# Calculated lattice parameter a, density and minimum direct gap for crystals of space group P4mm that contain nitrogen

Table of lattice parameter a, density and minimum direct gap for 12 crystals of space group P4mm that contain nitrogen. The calculations were done in VASP 6.6.1 with PBE.

```json
[
  {"crystal": "Y3GaIn2N6", "a (Å)": 3.421, "density (g/cm³)": 6.63, "minimum direct gap (eV)": 0.471},
  {"crystal": "Sc2Al3GaN6", "a (Å)": 3.045, "density (g/cm³)": 4.56, "minimum direct gap (eV)": 0.740},
  {"crystal": "Y2ScAlN4", "a (Å)": 3.342, "density (g/cm³)": 4.97, "minimum direct gap (eV)": 0.271},
  {"crystal": "ScAlGa2N4", "a (Å)": 3.067, "density (g/cm³)": 5.55, "minimum direct gap (eV)": 0.889},
  {"crystal": "Y3Sc2GaN6", "a (Å)": 3.361, "density (g/cm³)": 5.40, "minimum direct gap (eV)": 0.254},
  {"crystal": "YSc2InN4", "a (Å)": 3.304, "density (g/cm³)": 5.66, "minimum direct gap (eV)": 0.431},
  {"crystal": "ScAlIn2N4", "a (Å)": 3.217, "density (g/cm³)": 6.34, "minimum direct gap (eV)": 0.758},
  {"crystal": "Sc3Al2InN6", "a (Å)": 3.157, "density (g/cm³)": 4.90, "minimum direct gap (eV)": 0.457},
  {"crystal": "Y3AlIn2N6", "a (Å)": 3.404, "density (g/cm³)": 6.27, "minimum direct gap (eV)": 0.493},
  {"crystal": "ScAl2GaN4", "a (Å)": 3.030, "density (g/cm³)": 4.82, "minimum direct gap (eV)": 0.781},
  {"crystal": "YSc2GaN4", "a (Å)": 3.228, "density (g/cm³)": 5.17, "minimum direct gap (eV)": 0.486},
  {"crystal": "YSc2AlN4", "a (Å)": 3.209, "density (g/cm³)": 4.55, "minimum direct gap (eV)": 0.426}
]
```

Y3GaIn2N6 comes out with the largest lattice parameter a, 3.421 Å. The smallest lattice parameter a belongs to ScAl2GaN4, at 3.030 Å. Lattice parameter a and density tend to go up together here: where the lattice parameter a is larger, the density is mostly higher as well. Y3Sc2GaN6 and ScAlIn2N4 don't fit this. The lattice parameter a of Y3Sc2GaN6 is larger (3.361 Å vs. 3.217 Å), but its density of 5.40 g/cm³ is lower than the 6.34 g/cm³ of ScAlIn2N4. Likewise for Y2ScAlN4 and ScAlGa2N4: with 3.342 Å against 3.067 Å, Y2ScAlN4 has the larger lattice parameter a, yet Y2ScAlN4 is the one whose density is lower (4.97 g/cm³ vs. 5.55 g/cm³). A close match in lattice parameter a doesn't mean a close density. Compare ScAlIn2N4 (3.217 Å, 6.34 g/cm³) with YSc2AlN4 (3.209 Å, 4.55 g/cm³). Swapping one element for the next one down its group raises the lattice parameter a each time: YSc2AlN4 3.209 Å, YSc2GaN4 3.228 Å, YSc2InN4 3.304 Å. If we group the 7 crystals that contain yttrium on their own, their lattice parameter a averages 3.324 Å. The others average 3.103 Å.